Calculated elastic constant C33, mean nearest-neighbour distance and elastic constant C12 for crystals of two elements

For 17 crystals of two elements, we calculated the elastic constant C33, mean nearest-neighbour distance and elastic constant C12 with SevenNet-l3i5, running SevenNet. Here is what came out. The mean atomic mass is given by the formula of each crystal and is not an output of the calculations.

```
crystal           mean atomic mass (u)  C33 (GPa)  mean nearest-neighbour distance (Å)  C12 (GPa)
MoO3 (P6/mmm)                       36     462.23                               1.9251       74.0
Ta2C (CdI2 type)                   125     452.49                               2.1948      168.6
V2N (I4_1/amd)                      39     301.61                               1.9783      189.9
FeGe2 (P4/mmm)                      67     272.68                               2.4817      116.4
MnPt (P4/mmm)                      125     259.61                               2.7216      161.9
Fe4Ni3 (I4mm)                       57     252.57                               2.4829       35.0
Lu2O3 (P-4m2)                       80     230.42                               2.2165      127.8
PdSi (NiAs type)                    67     227.28                               2.5229      156.0
Si11C (P3m1)                        27     200.28                               2.2428       57.8
Al4Co15 (P4/mmm)                    52     173.66                               2.4723      154.8
Nb5P6 (P6_3/mcm)                    59     122.30                               2.5248       89.7
SiGe (NiAs type)                    50     118.37                               2.6376       64.9
Si9Sn7 (R3m)                        68      98.26                               2.5254       35.5
TiO2 (P6_222)                       27      95.23                               1.8236       51.9
NaO3 (I4/mcm)                       18      59.53                               1.6741       31.8
SnO2 (P3_221)                       50      39.05                               1.9693       10.9
GePb (wurtzite)                    140      36.30                               2.7865       30.1
```

Of the crystals in the table, MoO3 has the highest elastic constant C33, at 462.23 GPa, and GePb the lowest, at 36.30 GPa. On the whole, the elastic constant C33 follows the elastic constant C12 upward, although some crystals may not fit the trend. PdSi and MoO3 go against this. The elastic constant C12 of PdSi is higher (156.0 GPa versus 74.0 GPa), but its elastic constant C33, 227.28 GPa, is lower than the 462.23 GPa of MoO3.